### Computed formation energy, Fermi velocity and volume per atom for crystals of two elements

Calculated values of the formation energy, Fermi velocity and volume per atom for 7 crystals of two elements are summarized below. The calculations used rev-vdW-DF2 as implemented in Quantum ESPRESSO.

```
crystal            formation energy (eV/atom)  mean Fermi velocity (×10⁵ m/s)  volume per atom (Å³)
NbTe2 (CdI2 type)                       -0.41                            4.32                  26.7
GaSe (rock salt)                        -0.40                            9.55                  20.9
WC (R3m)                                -0.02                            4.43                  10.4
SiC (WC type)                            1.02                           10.54                   9.2
HS (wurtzite)                            0.23                            6.16                  13.2
WGe2 (I4/mmm)                            0.06                            4.67                  15.2
HgI (zinc blende)                       -0.13                            3.59                  46.8
```

In general, the formation energy is lower where the volume per atom is larger, with some exceptions. Compared with WC, HS has a larger volume per atom (13.2 Å³ versus 10.4 Å³) but a formation energy that is higher (0.23 eV/atom versus -0.02 eV/atom), contrary to the general tendency. The values of the formation energy span a range between NbTe2, at -0.41 eV/atom, and SiC, at 1.02 eV/atom.